The following table gives calculated bulk modulus, shear modulus, elastic constant C44 and formation energy for 7 crystals of three elements. The calculations used vdW-DF2 as implemented in SIESTA.

\begin{tabular}{lrrrr}
\hline
crystal & bulk modulus (GPa) & shear modulus (GPa) & C44 (GPa) & formation energy (eV/atom) \\
\hline
ZnSnO2 (P4mm) & 48.29 & 14.3 & 7.6 & -1.4693 \\
CaLiY6 (P-6m2) & 32.92 & 12.7 & 9.4 & 0.1404 \\
TiPbCl6 (R3) & 22.15 & 6.9 & 11.4 & -1.8729 \\
LiY6In (P-6m2) & 38.31 & 17.6 & 18.1 & -0.0092 \\
Li4PH (I4\_1/a) & 29.15 & 19.2 & 24.9 & -0.7001 \\
AlInO3 (R3m) & 157.32 & 82.6 & 94.6 & -2.5270 \\
ScAlO3 (R3m) & 173.32 & 92.5 & 114.7 & -3.6764 \\
\hline
\end{tabular}

The elastic constant C44 ranges from 7.6 GPa for ZnSnO2 to 114.7 GPa for ScAlO3. The elastic constant C44 and the shear modulus tend to rise together in this table. One departure from the trend concerns TiPbCl6 and ZnSnO2. The elastic constant C44 is 11.4 GPa for TiPbCl6 and 7.6 GPa for ZnSnO2, while the shear modulus is 6.9 GPa and 14.3 GPa respectively, so the shear modulus of TiPbCl6 is lower. Averaged over the 3 crystals that contain oxygen, the elastic constant C44 is 72.3 GPa, compared with 15.9 GPa for the remaining entries.